All values in the table are calculated results: the formation energy, volume per atom and density of states near the Fermi level of 12 crystals that contain antimony, obtained with r2SCAN in VASP.

```
crystal            formation energy (eV/atom)  volume per atom (Å³)  DOS within 0.2 eV of the Fermi level (states/eV per atom)
GaAlSb2 (R-3m)                          0.053                23.704                                                        0.5
YPd2Sb2 (P4/nmm)                       -0.781                22.081                                                        0.5
In3Ag3BiSb (Pm)                         0.047                24.707                                                        0.4
AuPd2SnSb (P3m1)                       -0.287                19.873                                                        0.4
In3Ag3SnSb (Pm)                         0.050                23.947                                                        0.4
GaIn3Ag3Sb (Pm)                         0.056                22.958                                                        0.3
AlInSb2N4 (P-4m2)                       0.223                15.518                                                        0.3
InCu2Au2Sb (I4mm)                      -0.089                18.160                                                        0.3
ScSb2S4I (P4/mmm)                      -0.684                31.656                                                        0.2
WMoSbP3 (Cm)                           -0.242                16.428                                                        0.2
KSrNbSbO6 (F-43m)                      -2.464                13.673                                                        0.1
In5Sb3As2 (R3m)                        -0.276                32.522                                                        0.0
```

The largest volume per atom we found belongs to In5Sb3As2, at 32.522 Å³. The smallest belongs to KSrNbSbO6, at 13.673 Å³. We looked for a link between the density of states near the Fermi level and the volume per atom, but in this table there is no clear one.